# Crystals of space group P3m1: maximum zone-centre phonon frequency without LO shift, density and minimum optical phonon frequency

We calculated the maximum zone-centre phonon frequency without LO shift, density and minimum optical phonon frequency for 9 crystals of space group P3m1, using PET-OMat-S in UPET, and collected the results in the table that follows. We didn't calculate the mean atomic mass. You can read it off the chemical formula.

| crystal | max. phonon at Γ, no LO shift (cm⁻¹) | mean atomic mass (u) | density (g/cm³) | min. optical phonon at Γ (cm⁻¹) |
|---|---|---|---|---|
| Al4InBN6 | 1124.0 | 26.47 | 4.10 | 62 |
| VBC2 | 841.7 | 21.44 | 3.90 | -79 |
| NbGaGeC | 811.8 | 61.82 | 6.22 | -59 |
| TiVSnC | 668.0 | 57.38 | 5.48 | 40 |
| Y2AsN | 477.9 | 66.69 | 4.46 | 66 |
| AlGaSbP3 | 430.6 | 51.90 | 3.59 | 44 |
| Al4Ni3Cu2Pt | 378.8 | 60.62 | 7.19 | 73 |
| Ga5InP6 | 373.2 | 54.11 | 4.13 | 43 |
| CuAgRu | 221.4 | 90.83 | 10.43 | 75 |

- If you run down the column, CuAgRu has the highest density at 10.43 g/cm³, and AlGaSbP3 has the lowest at 3.59 g/cm³.
- Looking across the table, a higher density tends to come with a higher mean atomic mass.
- An exception is Al4Ni3Cu2Pt: its density is higher than that of Y2AsN (7.19 g/cm³ against 4.46 g/cm³), yet its mean atomic mass is lower (60.62 u against 66.69 u).
- You might expect the heavier atoms of Y2AsN to make it the denser of the two, but each atom there occupies 24.834 Å³, compared with 14.006 Å³ in Al4Ni3Cu2Pt, and that is why Y2AsN comes out less dense.

The phonon frequencies here follow a convention worth spelling out: a negative value marks an imaginary frequency, and an imaginary frequency says the structure can't stay stable in this form.